# Table of distance to the site's neighbours and change in volume per atom for antimony-doped crystals that contain tin

The table below lists the distance to the site's neighbours and change in volume per atom of 12 antimony-doped crystals that contain tin, which we calculate with PBEsol in VASP 6.6.1.

```
crystal       crystal structure                      defect  mean distance to neighbours (Å)  change in volume (%)
Si2Ge3SnN8                   Pm  Sb-doped, cell of 28 atoms                            2.072                   4.9
Ag3Au3Sn2                 P-6m2  Sb-doped, cell of 24 atoms                            2.991                   0.4
Zn4GeSnO8                 F-43m  Sb-doped, cell of 28 atoms                            2.231                   6.3
Li4Mg2SiSn                 Cmm2  Sb-doped, cell of 32 atoms                            3.095                   0.5
Au5Sn                       R32  Sb-doped, cell of 24 atoms                            2.952                   0.3
ZnCdCu4Sn2S8              P-42m  Sb-doped, cell of 32 atoms                            2.537                   0.7
GeSnS4                      I-4  Sb-doped, cell of 30 atoms                            2.502                   2.7
Si4Ge7Sn                   P3m1  Sb-doped, cell of 36 atoms                            2.655                   2.3
Si3Sn                     P-4m2  Sb-doped, cell of 32 atoms                            2.592                  -0.3
SiSn                        R3m  Sb-doped, cell of 30 atoms                            2.706                   0.8
Cu2AuSn3               P6_3/mmc  Sb-doped, cell of 36 atoms                            2.764                   0.3
Si5GeSn2                   Cmm2  Sb-doped, cell of 32 atoms                            2.707                   1.6
```

Most crystals that have a larger distance to the site's neighbours show a smaller change in volume per atom. Compare Sb-doped Li4Mg2SiSn with Sb-doped Si3Sn: Sb-doped Li4Mg2SiSn has the larger distance to the site's neighbours, 3.095 Å against 2.592 Å, while its change in volume per atom of 0.5 % is larger than the -0.3 % of Sb-doped Si3Sn.